The table lists the bulk modulus and maximum zone-centre phonon frequency without LO shift of 10 crystals that contain ruthenium, calculated with MACE-MPA-0 in MACE 0.3.16.

| crystal | structure | bulk modulus (GPa) | max. phonon at Γ, no LO shift (cm⁻¹) |
|---|---|---|---|
| Ca3Ru2O7 | I4/mmm | 152.08 | 677.32 |
| Al2FeRuO6 | R3 | 180.35 | 600.09 |
| FeRuP | Amm2 | 223.49 | 419.94 |
| LaGdRu4Si4 | Cmmm | 125.68 | 359.81 |
| Pt3RuSi2Ge2 | Pm | 178.52 | 354.23 |
| NiRuSi4 | R-3m | 153.90 | 343.49 |
| AlCoRu | I4mm | 153.48 | 239.87 |
| Co4PdPt2Ru | P2/m | 215.21 | 223.39 |
| Mn2PtRuSb2 | Pmn2_1 | 70.19 | 200.50 |
| Ru6WMo | P-6m2 | 323.30 | 192.84 |

The maximum zone-centre phonon frequency without LO shift and the bulk modulus show no evident connection here. Averaged over the 3 crystals that contain platinum, the maximum zone-centre phonon frequency without LO shift is 259.37 cm⁻¹. The remaining crystals average 404.77 cm⁻¹.